Calculated quantities: maximum shift of a host atom and outward shift of the neighbours. Set: 8 point defects in crystals that contain gallium. Method: MACE-MPA-0. Program: MACE.

```
crystal      crystal structure                                                                 defect  max. shift of a host atom (Å)  mean outward shift of neighbours (Å)
AlGa2As3                    Cm                             Al vacancy (site 1 of 2), cell of 23 atoms                          0.258                                  −0.2
YScAlGaN4                   Pm                                     Y-on-Sc antisite, cell of 32 atoms                          0.144                                   0.1
Ga3In2Sb2P3                R3m                      Sb-on-Ga antisite (next to 4 P), cell of 30 atoms                          0.254                                   0.2
GaAlN2                    C222  Al vacancy, −1.5% biaxial strain in the (110) plane, cell of 31 atoms                          0.246                                   0.2
ScGa2InSe6               P-3m1                   Se vacancy (next to 1 Ga and 3 In), cell of 39 atoms                          1.533                                  −0.4
GaInAsP                   P3m1                                    Ga-on-In antisite, cell of 36 atoms                          0.138                                  −0.1
Al2Ga2InAs5                R3m                             Al vacancy (site 1 of 2), cell of 29 atoms                          0.315                                  −0.2
Al3Ga4As7                  R3m                             Ga vacancy (site 4 of 4), cell of 41 atoms                          0.292                                  −0.2
```

The maximum shift of a host atom is almost equal for the Al vacancy in AlGa2As3 (0.258 Å) and the Sb-on-Ga antisite in Ga3In2Sb2P3 (0.254 Å). The outward shift of the neighbours, however, differs clearly: −0.2 Å against 0.2 Å. In general, where the maximum shift of a host atom is larger, the outward shift of the neighbours is smaller. Compare the Sb-on-Ga antisite in Ga3In2Sb2P3 (maximum shift of a host atom 0.254 Å, outward shift of the neighbours 0.2 Å) with the Ga-on-In antisite in GaInAsP (maximum shift of a host atom 0.138 Å, outward shift of the neighbours −0.1 Å). Here the crystal with the larger maximum shift of a host atom has the larger outward shift of the neighbours. Averaged over the 4 crystals that contain arsenic, the outward shift of the neighbours is −0.2 Å. Averaged over the rest, it is 0.0 Å.